**Calculated volume per atom, formation energy and maximum atomic spin moment, crystals of space group P6/mmm**

The following table holds volume per atom, formation energy and maximum atomic spin moment of 11 crystals of space group P6/mmm, as computed with PBE in VASP. The mean atomic mass is not a calculated result. It follows directly from the formula. These results do not settle whether all the crystals can be made. A few of them exist only on paper.

| crystal | volume per atom (Å³) | formation energy (eV/atom) | mean atomic mass (u) | max. spin moment of an atom (μB) |
|---|---|---|---|---|
| KAl9Fe2 | 18.2 | -0.19 | 32.8 | 0.0 |
| NaCo3B | 11.6 | 0.25 | 42.1 | 1.1 |
| CaAl3Ga6Fe2 | 16.9 | -0.27 | 54.3 | 0.7 |
| MgFe6Ge6 | 13.6 | -0.16 | 61.2 | 1.7 |
| YCr2Ni3 | 14.7 | -0.06 | 61.5 | 2.5 |
| La3Mn4Ni9B2 | 14.3 | -0.28 | 65.9 | 3.3 |
| HfAl2Co3 | 13.7 | -0.36 | 68.2 | 0.2 |
| YGa3Ni2 | 16.1 | -0.47 | 69.2 | 0.0 |
| La2MnSi3 | 21.8 | -0.63 | 69.5 | 3.0 |
| Hf6TaCr3B8 | 12.1 | -0.64 | 83.0 | 0.5 |
| ZrMn6Sn6 | 17.4 | -0.09 | 87.2 | 2.3 |

- A close match in formation energy (-0.63 eV/atom for La2MnSi3, -0.64 eV/atom for Hf6TaCr3B8) goes with a clear difference in maximum atomic spin moment (3.0 μB against 0.5 μB).
- Comparing the formation energy with the maximum atomic spin moment across the table reveals no clear pattern.
- Mean maximum atomic spin moment: 2.9 μB for the 3 crystals that contain manganese, 0.8 μB for all others.